# Calculated Fermi velocity and density of states near the Fermi level for crystals that contain zinc

Here are calculated Fermi velocity and density of states near the Fermi level for 6 crystals that contain zinc. The calculations were done with revPBE in GPAW. All structures come from an earlier relaxation with PBE. I took the mean atomic mass straight from the formula, not from the calculations.

| crystal | structure | mean Fermi velocity (×10⁵ m/s) | DOS within 0.2 eV of the Fermi level (states/eV per atom) | mean atomic mass (u) |
|---|---|---|---|---|
| YNbZnNi | Pm | 1.905 | 1.024 | 76.5 |
| YNbZnPt | Pm | 2.477 | 0.896 | 110.6 |
| ZnFe2Co | P4/mmm | 3.518 | 0.544 | 59.0 |
| ZnSiSb2 | R3m | 4.420 | 0.215 | 84.2 |
| ZnSiBi2 | R3m | 4.852 | 0.260 | 127.9 |
| ZnPt | P4/mmm | 11.364 | 0.224 | 130.2 |

The highest Fermi velocity in the table belongs to ZnPt (11.364 ×10⁵ m/s), the lowest to YNbZnNi (1.905 ×10⁵ m/s). On the whole, Fermi velocity falls as density of states near the Fermi level rises in this table, with some exceptions. One exception is ZnSiBi2: its density of states near the Fermi level is higher than that of ZnSiSb2 (0.260 states/eV per atom against 0.215 states/eV per atom), yet its Fermi velocity is higher (4.852 ×10⁵ m/s against 4.420 ×10⁵ m/s).